Debye temperature, density and Young's modulus across crystals that contain antimony

The table below lists the Debye temperature, density and Young's modulus of 19 crystals that contain antimony, all calculated with PET-OMAD-S in UPET.

| crystal | structure | elastic Debye temperature (K) | density (g/cm³) | Young's modulus (GPa) |
|---|---|---|---|---|
| Al2GaSb2As | P3m1 | 280.7 | 4.57 | 74.6 |
| Li9Bi2Sb | Immm | 262.6 | 4.65 | 49.4 |
| Ga3SbP2 | I-4m2 | 319.9 | 4.80 | 91.0 |
| Al2In2SbAs3 | R3m | 265.1 | 4.83 | 71.2 |
| Al2In2SbAs3 | Fmm2 | 264.4 | 4.87 | 71.3 |
| Al4GaIn2Sb7 | Imm2 | 239.2 | 4.90 | 63.5 |
| AlIn2Sb2P | I-4m2 | 239.1 | 4.99 | 63.6 |
| ZnSiSbAs | I2_12_12_1 | 302.2 | 4.99 | 87.7 |
| Al4In4Sb7As | Fmm2 | 228.6 | 5.03 | 60.4 |
| Ga7Sb3As3P | P1 | 289.4 | 5.36 | 86.8 |
| AlIn3Sb4 | P-4m2 | 205.5 | 5.38 | 54.8 |
| Sr3Zn6SbAs5 | P31m | 273.8 | 5.65 | 78.2 |
| InSb | wurtzite | 188.0 | 5.68 | 50.5 |
| GaBSbAs | Immm | 257.7 | 6.38 | 70.4 |
| Mg4Ag3PdSb4 | P-43m | 215.3 | 6.38 | 56.2 |
| Y2GaSn2Sb | Amm2 | 213.4 | 6.81 | 63.0 |
| TaNbSbPS2 | Cm | 334.1 | 7.29 | 131.4 |
| Hf2Be2AlSb | P-6m2 | 345.8 | 8.99 | 158.2 |
| GaPt6Sb | P4/mmm | 232.8 | 18.21 | 150.0 |

The highest density here belongs to GaPt6Sb, at 18.21 g/cm³. The lowest density belongs to Al2GaSb2As, at 4.57 g/cm³. There's no clear trend linking the density to the Young's modulus among these crystals.